The table below gives band gap and elastic constant C13 for 13 crystals that contain caesium. All values were obtained from PBEsol calculations carried out in the unnamed code.

```
crystal,structure,band gap (eV),C13 (GPa)
CsCrS2,R-3m,0.6,33
CsLuS2,R-3m,1.8,27
CsCr2P2,I4/mmm,0.0,25
Cs5RbF6,P-3m1,5.4,21
CsTi2PC,P4mm,0.0,16
Cs2AuPCl6,P4/mmm,0.0,15
CsAgO,I4/mmm,1.4,15
CsAuO,I4/mmm,1.2,14
Cs5RbBr6,P-3m1,4.3,11
Cs4PdPt,R-3m,0.8,10
Cs4CdAsP,R3m,0.7,6
Cs4GeSnCl12,R-3m,2.3,6
Cs3K2AgSb2,R-3m,1.1,5
```

For these crystals, knowing the elastic constant C13 says little about the band gap. A mean band gap of 0.2 eV is found for the 4 crystals that contain phosphorus, compared with 2.1 eV for the rest.